The table below lists the mean nearest-neighbour distance and work function of 7 films with (10-11) faces, which we calculate with PBEsol in GPAW 26.7.0.

| crystal | crystal structure | film | mean nearest-neighbour distance (Å) | work function (eV) |
|---|---|---|---|---|
| MgAl2B6(10-11) | – | 12 Å, Mg at the surface | 1.897 | 3.987 |
| GeP3(10-11) | R-3m | 10.3 Å | 2.284 | 4.485 |
| Li3Ga2(10-11) | R-3m | 10.9 Å | 2.663 | 3.072 |
| Ba2P(10-11) | R-3m | 7.8 Å | 3.039 | 2.078 |
| AlB2(10-11) | P6/mmm | 6.1 Å | 1.888 | 4.564 |
| Al(10-11) | hcp | 10.9 Å | 2.828 | 4.147 |
| Ba2N(10-11) | R-3m | 10.1 Å | 2.631 | 2.086 |

AlB2(10-11) has the largest work function in the table, 4.564 eV, and Ba2P(10-11) has the smallest, 2.078 eV. On the whole, the work function falls as the mean nearest-neighbour distance rises, with some exceptions. Compared with Ba2N(10-11), Al(10-11) has a larger mean nearest-neighbour distance, 2.828 Å against 2.631 Å, but a work function that is larger, 4.147 eV against 2.086 eV. For the crystals that contain aluminium, 3 in number, the mean work function is 4.233 eV, while the remaining crystals average 2.930 eV.